Here are defect formation energy and maximum shift of a host atom for 10 point defects in crystals that contain tantalum. None of these are measured. They were calculated with r2SCAN in VASP.

<table>
<tr><th>crystal</th><th>crystal structure</th><th>defect</th><th>defect formation energy (eV)</th><th>max. shift of a host atom (Å)</th></tr>
<tr><td>Hf2Ta3C5</td><td>R-3m</td><td>Hf vacancy, cell of 29 atoms</td><td>7.58</td><td>0.107</td></tr>
<tr><td>Ta3NbO10</td><td>Pm</td><td>O vacancy (site 8 of 10), cell of 27 atoms</td><td>6.28</td><td>1.154</td></tr>
<tr><td>TiTaNbC3</td><td>I4mm</td><td>Ta vacancy, cell of 29 atoms</td><td>5.38</td><td>0.121</td></tr>
<tr><td>TaNbVC3</td><td>P3m1</td><td>C interstitial, cell of 25 atoms</td><td>3.63</td><td>0.471</td></tr>
<tr><td>TaNb3N4</td><td>Cm</td><td>Nb vacancy (site 2 of 3), cell of 23 atoms</td><td>3.51</td><td>0.157</td></tr>
<tr><td>Ta2O5</td><td>Cmmm</td><td>P interstitial, cell of 29 atoms</td><td>3.23</td><td>0.889</td></tr>
<tr><td>TiTaAl4</td><td>Amm2</td><td>Ta vacancy, cell of 35 atoms</td><td>1.21</td><td>0.077</td></tr>
<tr><td>TaNb2Al9</td><td>Immm</td><td>H interstitial, cell of 37 atoms</td><td>0.67</td><td>0.067</td></tr>
<tr><td>HfTa2Si6</td><td>C222</td><td>Ta-on-Hf antisite, cell of 36 atoms</td><td>0.16</td><td>0.025</td></tr>
<tr><td>TaAl10W</td><td>P312</td><td>Ta-on-Al antisite (site 2 of 5), cell of 36 atoms</td><td>-0.44</td><td>0.048</td></tr>
</table>

The Hf vacancy in Hf2Ta3C5 has the highest defect formation energy, at 7.58 eV. The Ta-on-Al antisite in TaAl10W has the lowest, at -0.44 eV. Compare defect formation energy and maximum shift of a host atom. In most cases, the crystal with the higher defect formation energy also has the larger maximum shift of a host atom. The tendency does not hold for the Hf vacancy in Hf2Ta3C5 and the P interstitial in Ta2O5. The defect formation energy is 7.58 eV for the Hf vacancy in Hf2Ta3C5 and 3.23 eV for the P interstitial in Ta2O5. The maximum shift of a host atom is 0.107 Å for the Hf vacancy in Hf2Ta3C5 and 0.889 Å for the P interstitial in Ta2O5, so smaller for the Hf vacancy in Hf2Ta3C5. Group the crystals. 3 of them contain aluminium, with a mean defect formation energy of 0.48 eV. The others give a mean of 4.25 eV. All defects here are neutral. The energies refer to exchanging atoms with the pure elements.